## Comparing effective electron mass and band gap across crystals that contain cadmium

Here we have calculated the effective electron mass and band gap for 13 crystals that contain cadmium, using mBJ as the method and VASP 6.6.1 as the program, and collected the results in a table. The structures used here were not relaxed with the same method but had been relaxed beforehand with PBE.

| crystal | structure | electron mass (mₑ) | band gap (eV) |
|---|---|---|---|
| CdHg4Se4S | Imm2 | 0.1 | 0.36 |
| ZnCd2HgTe2Se2 | Pm | 0.1 | 1.07 |
| Zn3Cd4Te7 | Imm2 | 0.1 | 1.79 |
| ZnCdTe2 | P3m1 | 0.2 | 1.81 |
| Cd5HgTeSe2S3 | Pm | 0.2 | 1.23 |
| In2CdTe2Se2 | C2 | 0.2 | 1.50 |
| Cd5SeS4 | R3m | 0.2 | 2.07 |
| HfCd2PbO6 | I4/m | 0.3 | 2.23 |
| Be2Cd3S5 | R3m | 0.3 | 2.83 |
| HfCd4SnO8 | P2/m | 0.3 | 2.65 |
| MgZn2CdSn2O8 | Pm | 0.3 | 2.66 |
| CsRbCd2F6 | Fm-3m | 0.5 | 6.28 |
| LiCdAsO4 | I-4 | 0.6 | 5.13 |

Reading down the column, we find that the band gap is largest for CsRbCd2F6, at 6.28 eV, and smallest for CdHg4Se4S, at 0.36 eV. As a rule of thumb for this table, a larger band gap mostly comes with a larger effective electron mass, even if not every pair of crystals follows it. The comparison of Zn3Cd4Te7 with Cd5HgTeSe2S3 goes against the trend. Although Zn3Cd4Te7 has the larger band gap of the two, 1.79 eV rather than 1.23 eV, its effective electron mass is smaller: 0.1 mₑ against 0.2 mₑ.